# Table of band gaps for crystals that contain oxygen

For 8 crystals that contain oxygen, band gaps were calculated with r2SCANh using VASP. The results are given below. The crystal structures were relaxed beforehand with r2SCAN. Unlike the other quantities, the mean atomic mass requires no calculation of the crystal. It is fixed by the formula.

```
crystal,structure,band gap (eV),mean atomic mass (u)
HfWO5,Pm,2.568,63
HfW2SnO10,Pm,2.700,59
GaInCdO4,R3m,2.002,52
HfTi3O8,P2,3.979,38
ZnGeO3,R3c,3.335,37
Mg2ZrHfTi2O10,Cm,4.361,36
ZrTiO4,P2_1,3.791,34
CaMgO2,Pmmn,5.901,24
```

Band gap ranges from 2.002 eV for GaInCdO4 to 5.901 eV for CaMgO2. In general, where the band gap is larger, the mean atomic mass is lower. The tendency does not hold for HfWO5 compared with GaInCdO4. Although the band gap of HfWO5 is larger (2.568 eV against 2.002 eV), its mean atomic mass, 63 u, is higher than the 52 u of GaInCdO4.